This table lists maximum shift of a host atom, outward shift of the neighbours and defect formation energy for 6 strontium vacancies. All values were calculated with PET-OMat-S in UPET.

<table>
<tr><th>crystal</th><th>crystal structure</th><th>defect</th><th>max. shift of a host atom (Å)</th><th>mean outward shift of neighbours (Å)</th><th>defect formation energy (eV)</th></tr>
<tr><td>SrTiO3</td><td>cubic perovskite</td><td>Sr vacancy, cell of 34 atoms</td><td>0.083</td><td>0.1</td><td>8.12</td></tr>
<tr><td>Sr2TaAlO6</td><td>Fm-3m</td><td>Sr vacancy, cell of 39 atoms</td><td>0.071</td><td>0.1</td><td>7.85</td></tr>
<tr><td>Sr5CdO6</td><td>Pmmm</td><td>Sr vacancy (site 3 of 3), cell of 23 atoms</td><td>0.198</td><td>0.2</td><td>7.36</td></tr>
<tr><td>SrCu4As2</td><td>R-3m</td><td>Sr vacancy, cell of 27 atoms</td><td>0.064</td><td>0.0</td><td>2.70</td></tr>
<tr><td>SrGe2</td><td>CdI2 type</td><td>Sr vacancy, cell of 26 atoms</td><td>0.079</td><td>0.0</td><td>2.36</td></tr>
<tr><td>SrSe</td><td>rock salt</td><td>Sr vacancy, cell of 31 atoms</td><td>0.108</td><td>0.1</td><td>2.20</td></tr>
</table>

The maximum shifts of a host atom mostly follow the outward shifts of the neighbours. A crystal with a larger outward shift of the neighbours usually has a larger maximum shift of a host atom. The Sr vacancy in Sr2TaAlO6 and the Sr vacancy in SrGe2 are one exception to this. The outward shift of the neighbours of the Sr vacancy in Sr2TaAlO6 is larger (0.1 Å against 0.0 Å). Its maximum shift of a host atom is smaller (0.071 Å against 0.079 Å).

Only neutral defects are included. The reservoir for exchanged atoms is the pure elements.